# Maximum zone-centre phonon frequency without LO shift, band gap and density of crystals of four elements

Below are the maximum zone-centre phonon frequency without LO shift, band gap and density of 6 crystals of four elements, all computed with PBEsol using VASP.

```
crystal      structure  max. phonon at Γ, no LO shift (cm⁻¹)  band gap (eV)  density (g/cm³)
Co2SbAsSe2        P2_1                                 302.1            0.4             7.99
Bi3SbTe4Se2         Cm                                 162.4            0.2             7.49
La2TiPbO6          R-3                                 640.6            2.0             7.09
Ag4BN2Cl        P4/mmm                                1452.5            0.2             6.78
ScGaCu2O4        P-3m1                                 743.8            1.0             5.38
MgAgBO3       P6_3/mmc                                1220.7            0.6             5.05
```

- At 1452.5 cm⁻¹, the maximum zone-centre phonon frequency without LO shift of Ag4BN2Cl is the highest in the table. At 162.4 cm⁻¹, that of Bi3SbTe4Se2 is the lowest.
- Maximum zone-centre phonon frequency without LO shift and density mostly run opposite: a higher maximum zone-centre phonon frequency without LO shift usually comes with a lower density.
- One exception is Co2SbAsSe2 compared with Bi3SbTe4Se2: a higher maximum zone-centre phonon frequency without LO shift (302.1 cm⁻¹ against 162.4 cm⁻¹), but a higher density (7.99 g/cm³ against 7.49 g/cm³).